Minimum direct gap, electron affinity and surface energy of films with (11-20) faces, computed values

For 7 films with (11-20) faces, the minimum direct gap, electron affinity and surface energy given here were obtained from PBE+D3(BJ) calculations carried out with SIESTA.

| crystal | crystal structure | film | minimum direct gap (eV) | electron affinity (eV) | surface energy (J/m²) |
|---|---|---|---|---|---|
| ZnCdTe2(11-20) | R3m | 4.5 Å | 2.4 | 3.0 | 0.40 |
| CdSe(11-20) | wurtzite | 6.4 Å | 1.9 | 4.0 | 0.46 |
| Ag2BrCl(11-20) | R-3m | 7.9 Å | 1.3 | 4.5 | 0.52 |
| ZnSe(11-20) | wurtzite | 11.9 Å | 2.1 | 3.7 | 0.56 |
| AlGaSbAs(11-20) | P3m1 | 4.2 Å | 1.7 | 3.6 | 0.61 |
| Li3As(11-20) | P6/mmm | 11.3 Å | 0.9 | 3.0 | 0.78 |
| Al2PN(11-20) | R3m | 8.6 Å | 1.0 | 4.2 | 0.84 |

The minimum direct gap is largest for ZnCdTe2(11-20), at 2.4 eV, and smallest for Li3As(11-20), at 0.9 eV. The surface energy and the minimum direct gap tend to move in opposite directions: where the surface energy is higher, the minimum direct gap is mostly smaller. The tendency does not hold for every pair. ZnSe(11-20) has the higher surface energy (0.56 J/m² against 0.46 J/m² for CdSe(11-20)), yet its minimum direct gap of 2.1 eV is larger than that of CdSe(11-20), at 1.9 eV.